In this experiment 18 crystals that contain nitrogen were calculated with r2SCAN in VASP 6.6.1, and their band gap, density and effective hole mass are set out below.

| crystal | structure | band gap (eV) | density (g/cm³) | hole mass (mₑ) |
|---|---|---|---|---|
| TaN | I4_1md | 0.743 | 14.96 | 0.2 |
| In2BN3 | P3m1 | 0.513 | 6.29 | 0.3 |
| CaZn2N2 | P-3m1 | 1.133 | 5.36 | 0.3 |
| YSc2AlN4 | Pmm2 | 0.749 | 4.67 | 0.4 |
| Y5GaN6 | P-6m2 | 1.375 | 5.08 | 0.4 |
| Ga6AsN5 | P31m | 1.401 | 6.03 | 0.4 |
| Mg3ZnW4N8 | C2/m | 0.903 | 10.49 | 0.4 |
| YSc2InN4 | P2/m | 1.210 | 5.77 | 0.4 |
| Al2GaIn3N6 | P3m1 | 0.581 | 5.82 | 0.5 |
| Y3Sc2GaN6 | P3m1 | 0.734 | 5.56 | 0.5 |
| Si2SnN4 | Imma | 2.311 | 5.55 | 0.6 |
| Sc2AlGa2N5 | R3m | 1.776 | 5.42 | 0.7 |
| MgGe2SnN4 | Cm | 1.230 | 5.32 | 0.9 |
| Y2Sc3Al3N8 | Cm | 1.280 | 4.58 | 1.0 |
| Y2ScAl8InN12 | Cm | 3.261 | 4.14 | 1.5 |
| Zn3MoN4 | Pmn2_1 | 2.452 | 5.95 | 1.5 |
| ScB3N4 | P-43m | 3.317 | 3.54 | 1.6 |
| Y2AlBN4 | Cm | 2.166 | 4.27 | 1.9 |

The largest effective hole mass belongs to Y2AlBN4 (1.9 mₑ) and the smallest to TaN (0.2 mₑ). On the whole, the band gap is larger where the effective hole mass is larger. Al2GaIn3N6 and CaZn2N2 do not fit the pattern. With 0.5 mₑ, Al2GaIn3N6 has a larger effective hole mass than CaZn2N2 with 0.3 mₑ, yet the band gap of Al2GaIn3N6 (0.581 eV) is smaller than that of CaZn2N2 (1.133 eV). A mean effective hole mass of 1.3 mₑ is found for the 3 crystals that contain boron, and of 0.6 mₑ for the rest.